Crystals of space group P-4m2 that contain selenium: computed elastic constant C12, mean nearest-neighbour distance, longitudinal speed of sound and elastic constant C11

We calculated elastic constant C12, mean nearest-neighbour distance, longitudinal speed of sound and elastic constant C11 for 10 crystals of space group P-4m2 that contain selenium with MACE-MPA-0 in MACE, and the results are collected in the table below.

```
crystal	C12 (GPa)	mean nearest-neighbour distance (Å)	longitudinal speed of sound (km/s)	C11 (GPa)
Li2VSe2	17.30	2.548	3.587	46.16
TlCuSe2	26.68	2.520	2.931	63.47
Cd2SeS	25.60	2.625	3.550	67.77
Mg2SeS	28.44	2.529	5.415	82.80
LiGa3As2Se2	15.35	2.486	4.050	92.64
Ga3CuAs2Se2	26.16	2.456	4.349	108.47
In3AgSe2N2	34.29	2.378	4.076	113.46
Ga3CuP2Se2	31.83	2.397	4.857	121.05
Al3CuP2Se2	32.67	2.395	5.804	131.24
Zn2SeO	53.50	2.203	4.635	135.41
```

In most cases a larger mean nearest-neighbour distance goes along with a lower elastic constant C11. Cd2SeS goes against this: its mean nearest-neighbour distance is larger than that of Li2VSe2 (2.625 Å against 2.548 Å), yet its elastic constant C11 is higher (67.77 GPa against 46.16 GPa). The largest mean nearest-neighbour distance in the table belongs to Cd2SeS, at 2.625 Å, and the smallest to Zn2SeO, at 2.203 Å.